**A table of crystals of space group Fddd with their lattice parameter c, lattice parameter b and bulk modulus**

Here we collect 6 crystals of space group Fddd together with their lattice parameter c, lattice parameter b and bulk modulus. Every value was calculated with PBEsol, using VASP.

| crystal | c (Å) | b (Å) | bulk modulus (GPa) |
|---|---|---|---|
| Al2Ru | 8.77 | 7.98 | 179.9 |
| In2Ru | 9.47 | 8.79 | 133.7 |
| HfSi2 | 8.87 | 8.51 | 149.9 |
| Ga2Ru | 8.67 | 8.14 | 181.9 |
| RuB2 | 7.99 | 6.64 | 318.8 |
| TiSi2 | 8.50 | 8.18 | 153.2 |

As a rule of thumb, a larger lattice parameter b goes with a lower bulk modulus in this table, with some exceptions. Ga2Ru and Al2Ru go against the tendency. Although the lattice parameter b of Ga2Ru is larger (8.14 Å versus 7.98 Å), its bulk modulus is higher than that of Al2Ru (181.9 GPa versus 179.9 GPa).